Listed are 11 crystals that contain boron with their mean nearest-neighbour distance and density of states near the Fermi level, as calculated in VASP 6.6.1 with PBEsol.

\begin{tabular}{lrrr}
\hline
crystal & structure & mean nearest-neighbour distance (Å) & DOS within 0.2 eV of the Fermi level (states/eV per atom) \\
\hline
ScRuB & P-62m & 2.39 & 0.8 \\
Mn2InB2 & Cmmm & 2.06 & 0.7 \\
Ti2GaB & P6\_3/mmc & 2.34 & 0.7 \\
V6BC3 & Amm2 & 2.07 & 0.5 \\
Sc2BC2 & I4/mmm & 1.78 & 0.4 \\
ZrAg3B2 & P6/mmm & 2.42 & 0.4 \\
Li2YB2C & I4/mmm & 1.93 & 0.3 \\
GaAg2BC2 & P-6m2 & 2.10 & 0.2 \\
LiB & P6\_3/mmc & 1.93 & 0.1 \\
B2AsN & P3m1 & 1.72 & 0.1 \\
GaB2AsN2 & P3m1 & 1.77 & 0.1 \\
\hline
\end{tabular}

The mean nearest-neighbour distance was almost equal for Sc2BC2 and GaB2AsN2, at 1.78 Å and 1.77 Å, while the density of states near the Fermi level differed clearly, at 0.4 states/eV per atom and 0.1 states/eV per atom. On the whole, a larger mean nearest-neighbour distance went with a higher density of states near the Fermi level in this table. The comparison of ZrAg3B2 with Mn2InB2 ran the other way. With 2.42 Å against 2.06 Å, ZrAg3B2 had the larger mean nearest-neighbour distance, yet its density of states near the Fermi level of 0.4 states/eV per atom was lower than the 0.7 states/eV per atom of Mn2InB2.